## Crystals that contain titanium: maximum zone-centre phonon frequency without LO shift and linear thermal expansion coefficient at 300 K

For 17 crystals that contain titanium I computed the maximum zone-centre phonon frequency without LO shift and linear thermal expansion coefficient at 300 K using PET-OMAD-S as implemented in UPET. The values are collected below.

| crystal | structure | max. phonon at Γ, no LO shift (cm⁻¹) | linear thermal expansion at 300 K (×10⁻⁶/K) |
|---|---|---|---|
| TiO2 | C2/m | 825 | 4.0 |
| TiVC2 | P-6m2 | 708 | 5.0 |
| TiTaNbC3 | I4mm | 693 | 5.5 |
| ZrTi2C3 | Immm | 661 | 5.0 |
| TiNbC2 | P-6m2 | 618 | 4.0 |
| TiNiSi | Pnma | 426 | 8.7 |
| TiSi2 | Fddd | 426 | 10.4 |
| TiPdSi | Pnma | 405 | 9.0 |
| TiAlCu | I4mm | 301 | 12.9 |
| Ti3Hg | Pm-3n | 294 | 10.0 |
| TiCu | Pnma | 291 | 13.0 |
| TiAs | NiAs type | 280 | 12.4 |
| TiRe | CsCl type | 278 | 6.5 |
| TiAlPd2 | Heusler | 269 | 14.4 |
| TiTaMo2 | Heusler | 266 | 7.5 |
| TiGaNi2 | Heusler | 250 | 14.4 |
| TiPdGe | half-Heusler | 247 | 8.9 |

I get a mean linear thermal expansion coefficient at 300 K of 4.9 ×10⁻⁶/K for the 4 crystals that contain carbon and 10.2 ×10⁻⁶/K for the remaining ones. There is a tendency for the maximum zone-centre phonon frequency without LO shift to be lower in crystals whose linear thermal expansion coefficient at 300 K is larger, but it does not hold for every pair. Compare TiSi2 with TiRe: the first has the larger linear thermal expansion coefficient at 300 K (10.4 ×10⁻⁶/K against 6.5 ×10⁻⁶/K) and still the higher maximum zone-centre phonon frequency without LO shift (426 cm⁻¹ against 278 cm⁻¹). TiAlCu and TiTaMo2 likewise break the pattern. Of the two, TiAlCu has the larger linear thermal expansion coefficient at 300 K, 12.9 ×10⁻⁶/K against 7.5 ×10⁻⁶/K for TiTaMo2. Even so, the maximum zone-centre phonon frequency without LO shift I obtained for TiAlCu, 301 cm⁻¹, is higher than the 266 cm⁻¹ of TiTaMo2.